The table lists the maximum shift of a host atom and defect formation energy of 16 point defects in crystals that contain germanium, calculated with PET-OMat-S in UPET 0.3.1.

```
crystal,crystal structure,defect,max. shift of a host atom (Å),defect formation energy (eV)
Si4Ge3Sn2C3,P3m1,"Sn vacancy (4-fold site), cell of 35 atoms",0.34,4.2
Si3Ge2,Cm,"Ge vacancy (next to 4 Si), cell of 29 atoms",0.37,3.6
Si4Ge,Imma,"Si vacancy (site 2 of 4), cell of 29 atoms",0.28,3.1
SiGe,Pmm2,"Si vacancy (next to 3 Ge and 1 Si), cell of 31 atoms",0.31,2.9
Pt2SiGe,Pm,"Si interstitial, cell of 33 atoms",1.47,2.8
Ca3Al2Ge2,Immm,"Ca vacancy (12-fold site), cell of 34 atoms",0.10,2.6
SiGe11,Cm,"Ge vacancy (site 2 of 11), cell of 23 atoms",0.42,2.4
SiGe6Sn5,P31m,"Sn vacancy (site 1 of 2), cell of 35 atoms",0.52,2.3
Ti6Ni16Ge7,Fm-3m,"Ge vacancy (site 2 of 2), cell of 28 atoms",0.11,2.3
Ni6SiGe,P4/mmm,"Ni-on-Ge antisite, cell of 32 atoms",0.03,1.5
NiPdGe,P4/nmm,"Pd vacancy, cell of 23 atoms",0.11,1.4
Si3Ge6SnPb2,P31m,"Pb-on-Si antisite (next to 3 Ge and 1 Pb), cell of 36 atoms",0.24,0.1
SiGe2,C2/m,"Ge-on-Si antisite, +0.5% biaxial strain in the (001) plane, cell of 36 atoms",0.05,0.0
Si2GeSn,P3m1,"Ge-on-Si antisite (next to 1 Ge and 3 Si), cell of 36 atoms",0.05,-0.1
Ge7C,P3m1,"C vacancy, cell of 31 atoms",1.51,-1.7
Ge2Sn3C,P3m1,"Ge-on-C antisite, cell of 24 atoms",0.34,-2.7
```

The Sn vacancy in Si4Ge3Sn2C3 has the highest defect formation energy in the table, at 4.2 eV, and the Ge-on-C antisite in Ge2Sn3C the lowest, at -2.7 eV. Sorting by defect formation energy leaves the maximum shift of a host atom without a recognizable pattern. For the 3 crystals that contain carbon, the mean defect formation energy comes to -0.1 eV. The remaining crystals average 1.9 eV. Each defect is neutral, and its energy is given for exchange of atoms with the pure elements.